## Calculated minimum direct gaps for crystals that contain hydrogen

This table holds calculated minimum direct gaps for 7 crystals that contain hydrogen. The method is MS2, and the program is VASP. Structure relaxation was done separately, with PBEsol. The mean atomic mass is not a calculated result. It follows from the formula.

| crystal | structure | minimum direct gap (eV) | mean atomic mass (u) |
|---|---|---|---|
| NaH | rock salt | 5.1 | 12 |
| AlHO2 | Pnma | 6.4 | 15 |
| NaHO | P2_1/m | 3.4 | 13 |
| BaAlSiH | P3m1 | 1.4 | 48 |
| AlHS2 | Pnma | 4.1 | 23 |
| AlHSe2 | Pnma | 2.9 | 46 |
| BaTlSiH | P3m1 | 0.2 | 93 |

- The minimum direct gap ranges from 0.2 eV for BaTlSiH up to 6.4 eV for AlHO2.
- Crystals with a higher mean atomic mass mostly have a smaller minimum direct gap.
- NaH and AlHO2 are one counterexample. The mean atomic mass of AlHO2 (15 u) is higher than that of NaH (12 u), but the minimum direct gap of AlHO2 (6.4 eV) is larger than that of NaH (5.1 eV).
- Swapping one element for the next one down its group lowers the minimum direct gap each time: AlHO2 6.4 eV, AlHS2 4.1 eV, AlHSe2 2.9 eV.